Below are 15 crystals of space group P6_3/mmc. For each one the table gives the Debye temperature, longitudinal speed of sound and elastic constant C33, as calculated with PET-OMAD-S in UPET 0.3.1.

| crystal | elastic Debye temperature (K) | longitudinal speed of sound (km/s) | C33 (GPa) |
|---|---|---|---|
| KNa2 | 118.91 | 2.88 | 9 |
| RbAuTe | 156.99 | 2.74 | 28 |
| KAuTe | 162.59 | 2.78 | 22 |
| BaAuAs | 212.09 | 3.40 | 69 |
| Hf3Be | 217.27 | 3.46 | 145 |
| Li3Bi | 243.90 | 3.27 | 58 |
| Na3As | 272.32 | 4.14 | 52 |
| ScOs2 | 284.43 | 4.75 | 314 |
| KO | 298.31 | 4.52 | 38 |
| SrAl2As2 | 358.44 | 5.24 | 105 |
| Li9Ge4 | 382.79 | 4.77 | 105 |
| LiGaC | 483.88 | 5.95 | 83 |
| AlInO3 | 593.70 | 7.37 | 313 |
| TiBeSi | 656.21 | 7.81 | 113 |
| TiAl3C3 | 873.66 | 9.73 | 302 |

In most cases, the crystals with a higher longitudinal speed of sound also show a higher elastic constant C33. Counterexample: LiGaC, longitudinal speed of sound 5.95 km/s, elastic constant C33 83 GPa, against Hf3Be, longitudinal speed of sound 3.46 km/s, elastic constant C33 145 GPa. The longitudinal speed of sound is higher for LiGaC, the elastic constant C33 lower. For elastic constant C33, the extremes are ScOs2 (314 GPa), with the highest value, and KNa2 (9 GPa), with the lowest value. A similar longitudinal speed of sound does not guarantee a similar elastic constant C33. For ScOs2 the values are 4.75 km/s and 314 GPa, for Li9Ge4 they are 4.77 km/s and 105 GPa. Of the crystals listed, 3 contain aluminium. Their mean elastic constant C33 is 240 GPa, while the others have a mean of 86 GPa.